The following table holds the ionisation energy, electron affinity and minimum direct gap of 8 films with (110) faces. All values come from calculations with PBEsol in VASP.

| crystal | crystal structure | film | ionisation energy (eV) | electron affinity (eV) | minimum direct gap (eV) |
|---|---|---|---|---|---|
| K2Tl3I5(110) | – | 15 Å, K at the surface | 4.9 | 3.147 | 2.2 |
| InBi(110) | zinc blende | 4.8 Å | 4.4 | 3.689 | 1.1 |
| Rb4HCl3(110) | P4/mmm | 9.7 Å | 3.9 | 0.939 | 3.2 |
| C(110) | diamond | 15.1 Å, H-capped | 3.0 | 0.938 | 2.0 |
| BN(110) | – | 8 Å, B at the surface | 6.6 | 4.256 | 3.0 |
| GaAs(110) | – | 10 Å, As at the surface | 5.0 | 4.262 | 1.0 |
| CdSe(110) | rock salt | 4.0 Å | 5.2 | 4.326 | 0.8 |
| PbSe(110) | rock salt | 4.4 Å | 4.8 | 3.291 | 1.7 |

The largest value of the minimum direct gap belongs to Rb4HCl3(110) (3.2 eV) and the smallest to CdSe(110) (0.8 eV). Sorting by electron affinity, we find that the minimum direct gap mostly falls as the electron affinity rises. A comparison of BN(110) and C(110) runs against this tendency. BN(110) has the larger electron affinity of the two (4.256 eV against 0.938 eV), while its minimum direct gap (3.0 eV) is larger than that of C(110) (2.0 eV). BN(110) and GaAs(110) have nearly the same electron affinity (4.256 eV and 4.262 eV), but clearly different values of the minimum direct gap (3.0 eV and 1.0 eV).